The table below gives the elastic constant C44 and heat capacity at 300 K of 12 crystals of two elements, all calculated with PBEsol in VASP.

\begin{tabular}{lrrr}
\hline
crystal & structure & C44 (GPa) & isobaric heat capacity at 300 K (J/(K·mol of atoms)) \\
\hline
BaF2 & fluorite & 26.17 & 23.89 \\
CaH2 & fluorite & 30.32 & 13.09 \\
Si3Sn & P-3m1 & 35.80 & 21.38 \\
AgPt & P-3m1 & 36.81 & 25.31 \\
LaZn & CsCl type & 39.37 & 25.48 \\
LuAg2 & I4/mmm & 46.26 & 25.27 \\
AlB2 & P6/mmm & 47.03 & 16.22 \\
VW & Fd-3m & 59.15 & 23.70 \\
Si5Sn & I-4m2 & 60.57 & 20.93 \\
NiRh3 & P-6m2 & 77.84 & 25.07 \\
OsSi & CsCl type & 102.79 & 22.54 \\
RhO2 & rutile & 116.44 & 17.78 \\
\hline
\end{tabular}

LaZn has the highest heat capacity at 300 K in the table (25.48 J/(K·mol of atoms)). The lowest heat capacity at 300 K belongs to CaH2 (13.09 J/(K·mol of atoms)). The elastic constant C44 does not follow the heat capacity at 300 K in any clear way in this set.